Crystals of space group Pmm2 that contain lead: calculated density, band gap and mean nearest-neighbour distance

What follows is a table of 9 crystals of space group Pmm2 that contain lead with their density, band gap and mean nearest-neighbour distance, each value calculated with r2SCAN in VASP 6.6.1.

```
crystal,density (g/cm³),band gap (eV),mean nearest-neighbour distance (Å)
Pb4Se3S,7.964,0.6,3.01
Si2Ge3Pb2C,6.310,0.0,2.25
Pb2TeS,7.465,0.8,2.99
BaHf2PbO6,9.231,4.1,2.19
Si5Pb3,5.898,0.0,2.50
Si3Sn4Pb,5.380,0.0,2.62
BaZr2PbO6,6.989,3.9,2.19
BaTi2PbO6,6.880,2.4,2.05
Si3Ge4Pb,5.129,0.0,2.44
```

The density follows the band gap fairly well, in the sense that crystals whose band gap is larger mostly have a higher density too. BaZr2PbO6 and Pb4Se3S go against the trend. With a band gap of 3.9 eV, BaZr2PbO6 lies above Pb4Se3S at 0.6 eV, while its density is lower, at 6.989 g/cm³ against 7.964 g/cm³. Among the crystals that contain oxygen, of which there are 3, the mean band gap comes to 3.5 eV. The other crystals have a mean of 0.2 eV. Take BaTi2PbO6 2.4 eV, BaZr2PbO6 3.9 eV, BaHf2PbO6 4.1 eV, where one element moves down its group and the rest stay the same. The band gap goes up at every step.